**Crystals that contain silicon and their densities of states near the Fermi level**

For 12 crystals that contain silicon we ran optB86b-vdW calculations in VASP 6.6.1. The table shows the resulting densities of states near the Fermi level. The geometries come from an earlier relaxation with r2SCAN. The mean atomic mass does not come out of the calculations but follows from the chemical formula.

| crystal | structure | mean atomic mass (u) | DOS within 0.2 eV of the Fermi level (states/eV per atom) |
|---|---|---|---|
| Si3Sn2Pb3 | P3m1 | 117.9 | 0.45 |
| HfSi | Pnma | 103.3 | 0.20 |
| WSiGe | I4mm | 94.9 | 0.14 |
| Ti3W3Si4 | Amm2 | 80.7 | 0.66 |
| Ti3Nb3Si4 | Amm2 | 53.5 | 0.40 |
| ZrNiSi2 | Pmn2_1 | 51.5 | 0.30 |
| SiGe | C2/c | 50.4 | 0.14 |
| Nb2MoSi6 | C222 | 50.0 | 0.32 |
| TiTaVSi6 | P2 | 49.8 | 0.30 |
| Co2PdSi6 | P-3m1 | 43.6 | 0.25 |
| CoNiRuSi6 | I4mm | 43.0 | 0.38 |
| CoSi2 | fluorite | 38.4 | 0.34 |

Sorting by density of states near the Fermi level does not bring any clear order into mean atomic mass for this set. Taking only the 3 crystals that contain titanium, the mean density of states near the Fermi level comes to 0.45 states/eV per atom. The rest of the table gives 0.28 states/eV per atom.